Calculated with RPBE in VASP 6.6.1, the densities of states near the Fermi level of 15 crystals of four elements are set out below. Before these calculations, the crystal structures were relaxed with PBE. Mean atomic masses are taken from the formulae and do not come from the calculations.

| crystal | structure | DOS within 0.2 eV of the Fermi level (states/eV per atom) | mean atomic mass (u) |
|---|---|---|---|
| YSc3BN5 | R3m | 0.01 | 30.46 |
| SrCaCo2O4 | I4/mmm | 0.71 | 38.70 |
| Sr2NbSnO6 | P4/mmm | 0.41 | 48.29 |
| TiNiSiGe | Pmn2_1 | 0.34 | 51.82 |
| BaSrRu2O6 | I-42m | 0.41 | 52.31 |
| LaNiBN | P4/nmm | 0.46 | 55.60 |
| TiTaSi3Ge | C2 | 0.27 | 64.28 |
| Ba2TaBiO6 | P4/mmm | 0.09 | 76.06 |
| NiPtSiGe | Pm | 0.36 | 88.62 |
| Li2Cd4CuAu | R3m | 0.29 | 90.50 |
| GaInSbAs | R3m | 0.11 | 95.31 |
| Li2Cd4AgAu | R3m | 0.29 | 96.05 |
| BiSbTe2O2 | Cmmm | 0.36 | 102.99 |
| Zr2HfTaGe4 | Pmmm | 0.46 | 104.05 |
| PdPt3Si3Ge | Pm | 0.26 | 106.07 |

Judged from this table, mean atomic mass and density of states near the Fermi level are not related in any obvious manner. Of the crystals listed, SrCaCo2O4 has the highest density of states near the Fermi level (0.71 states/eV per atom) and YSc3BN5 the lowest density of states near the Fermi level (0.01 states/eV per atom).